Sheets that contain oxygen and their energy above the bulk, mean nearest-neighbour distance and layer spacing

We calculated the energy above the bulk, mean nearest-neighbour distance and layer spacing of 8 sheets that contain oxygen with r2SCAN+rVV10, using VASP 6.6.1, and collected the results in the table.

| crystal | form | energy above the bulk (J/m²) | mean nearest-neighbour distance (Å) | layer spacing (Å) |
|---|---|---|---|---|
| Bi2BrClO2 | 2 layers | 0.4 | 2.585 | 7.868 |
| Tl2O | 4 layers | 0.4 | 2.529 | 6.403 |
| SnPb3O4 | 2 layers | 0.5 | 2.242 | 5.068 |
| SnPbO2 | 2 layers | 0.4 | 2.231 | 5.070 |
| CrClO | 2 layers | 0.3 | 2.091 | 7.718 |
| ZnPbO2 | 4 layers | 0.5 | 2.087 | 4.366 |
| GeO | 5 layers | 0.7 | 2.055 | 4.310 |
| WMo3O12 | 2 layers | 0.4 | 1.796 | 7.061 |

In most cases a crystal with a larger layer spacing than another has a lower energy above the bulk. Not every pair follows this. For Bi2BrClO2 and CrClO the layer spacing is 7.868 Å and 7.718 Å, and the energy above the bulk is 0.4 J/m² and 0.3 J/m², so Bi2BrClO2 has the larger layer spacing but the higher energy above the bulk. Mean layer spacing: 4.835 Å for the 3 crystals that contain lead, 6.672 Å for all others. A similar layer spacing does not mean a similar energy above the bulk. ZnPbO2 and GeO have a layer spacing of 4.366 Å and 4.310 Å, but an energy above the bulk of 0.5 J/m² and 0.7 J/m². Bi2BrClO2 has the largest layer spacing, 7.868 Å, and GeO the smallest, 4.310 Å.